The table lists the elastic constant C11, bulk modulus and Poisson's ratio of 13 crystals that contain titanium, calculated with optB88-vdW in CP2K 2026.2.

```
crystal	C11 (GPa)	bulk modulus (GPa)	Poisson's ratio
ZrTiS4 (P-3m1)	140.9	41.60	0.23
TiPdGe (half-Heusler)	167.3	130.84	0.34
BaTiO3 (cubic perovskite)	295.3	169.40	0.23
TiSeS (P3m1)	123.8	39.27	0.23
CaTiO3 (cubic perovskite)	348.7	183.13	0.26
PbTiO3 (cubic perovskite)	288.4	176.52	0.27
SrTiO3 (cubic perovskite)	329.3	177.83	0.24
TiPdSn (half-Heusler)	159.3	114.09	0.33
TiZn3 (Cu3Au type)	125.3	97.65	0.31
Ti3Se5S (P3m1)	115.4	36.66	0.24
HfTiC2 (P4/mmm)	475.5	239.11	0.20
TiTaC2 (P4/mmm)	567.5	291.93	0.21
HfTiCN (P4/mmm)	491.1	259.89	0.20
```

Crystals with a higher elastic constant C11 mostly have a higher bulk modulus. One exception: ZrTiS4 has a higher elastic constant C11 than TiZn3 (140.9 GPa against 125.3 GPa), while its bulk modulus is lower (41.60 GPa against 97.65 GPa). The highest bulk modulus belongs to TiTaC2, the lowest to Ti3Se5S.